For 13 crystals that contain oxygen, the band gaps were calculated with MN15 in VASP. The values are collected in the following table. The structures were taken from an earlier relaxation with r2SCAN. The mean atomic mass requires no calculation, since it is determined by the formula alone.

```
crystal  structure  mean atomic mass (u)  band gap (eV)
MgSO4         Cmcm                    20            9.5
CaSO4         Cmcm                    23            9.8
CdSO4         Cmcm                    35            7.4
BaSO4         Cmcm                    39            8.8
SrCrO2      P4/mmm                    43            3.6
SrFeO2      P4/mmm                    44            3.3
BaTiO3        P4mm                    47            5.1
SnO2         Fd-3m                    50            5.4
HfGeO4      I4_1/a                    53            8.3
Sn2SO3        R-3m                    53            4.7
SnSO          Imma                    56            3.4
Sn4S7O         R3m                    60            3.2
BaPb3O4       I4mm                   103            4.2
```

Crystals with a larger band gap tend to have a lower mean atomic mass. The comparison of HfGeO4 with SrCrO2 departs from the trend: the band gap is 8.3 eV for HfGeO4 and 3.6 eV for SrCrO2, but the mean atomic mass is 53 u and 43 u, so HfGeO4 has the higher value. The mean band gap is 4.2 eV among the 4 crystals that contain tin and 6.7 eV among the others. Among these crystals, CaSO4 has the largest band gap, at 9.8 eV, and Sn4S7O the smallest, at 3.2 eV.